Collected here are 10 crystals of two elements together with their net spin moments per atom, as calculated in VASP 6.6.1 with PBEsol. The crystal structures had been relaxed beforehand with a different method, PBE. The mean atomic mass listed here follows from the formula and is not an outcome of the calculations.

```
crystal,structure,net moment per atom (μB),mean atomic mass (u)
Ni4Pt,R-3m,0.6,86
Fe4Ni,C2/m,2.1,56
FePd3,P4/mmm,0.0,94
Co2Au3,R-3m,0.7,142
CrNi3,R-3m,0.2,57
VO2,C2/m,0.3,28
Ni3Sb,R-3m,0.2,74
Mn3Sn,P6_3/mmc,1.3,71
Ni4Pd,R-3m,0.6,68
FeGe,P2_13,0.5,64
```

Of the crystals in the table, Fe4Ni has the largest net spin moment per atom, at 2.1 μB, while FePd3 has the smallest, at 0.0 μB. In this table, the net spin moment per atom and the mean atomic mass show no clear relation to each other.